### Table of minimum optical phonon frequency, maximum zone-centre phonon frequency without LO shift and minimum direct gap for crystals of space group R3m

This page collects the minimum optical phonon frequency, maximum zone-centre phonon frequency without LO shift and minimum direct gap of 11 crystals of space group R3m, as calculated with PBE in Quantum ESPRESSO 7.5.

```
crystal	min. optical phonon at Γ (cm⁻¹)	max. phonon at Γ, no LO shift (cm⁻¹)	minimum direct gap (eV)
MgAl2O4	215	746.1	4.383
AlInO3	177	632.2	2.299
Ca2ClF3	94	358.4	5.939
AlInP2	78	409.1	1.425
Si3Sn	77	457.6	0.268
KScPBr	70	295.6	2.163
CdZnS2	54	308.4	1.272
Zn2TeSe	47	198.2	0.479
BaPbSO	34	285.6	1.966
MgHgSe2	33	258.0	0.193
CuAgCl2	21	238.8	0.310
```

The minimum direct gap ranges from 0.193 eV for MgHgSe2 up to 5.939 eV for Ca2ClF3. There is a general tendency here: where the minimum direct gap is larger, the minimum optical phonon frequency is usually higher as well. Comparing BaPbSO and Si3Sn shows an exception. The minimum direct gap is larger for BaPbSO (1.966 eV) than for Si3Sn (0.268 eV). The minimum optical phonon frequency, however, is lower for BaPbSO (34 cm⁻¹) than for Si3Sn (77 cm⁻¹).